For a first look at crystals of space group Imm2, the table shows the Poisson's ratio, minimum optical phonon frequency and volume per atom of 11 of them, as calculated with PBEsol in VASP. The mean atomic mass only depends on which atoms are in the formula, so it is not part of the calculated results.

```
crystal,Poisson's ratio,min. optical phonon at Γ (cm⁻¹),mean atomic mass (u),volume per atom (Å³)
TaVN2,0.21,285.8,65,9.603
Nb2AsP,0.26,159.9,73,16.332
TaNbC2,0.31,123.2,74,11.337
YScInN3,0.26,119.9,48,12.720
GaSb2P3,0.16,66.5,68,21.226
Al2GaSb2P,0.27,59.9,66,25.872
Si7GeSn2,0.25,53.6,51,22.808
ZnCd2Hg2S5,0.37,24.4,85,23.864
CdHg4Te5,0.35,20.1,155,34.540
CdHg4Se5,0.37,19.7,131,28.869
Zn2CdHg2Te5,0.33,18.6,128,31.774
```

Crystals with a higher Poisson's ratio mostly have a higher mean atomic mass as well. YScInN3 and GaSb2P3 go against this. With 0.26, YScInN3 has the higher Poisson's ratio (for GaSb2P3 it is 0.16), but the mean atomic mass of YScInN3, 48 u, is lower than that of GaSb2P3, 68 u. Averaged over the 4 crystals that contain cadmium, the Poisson's ratio is 0.35. Over all the others, it is 0.25.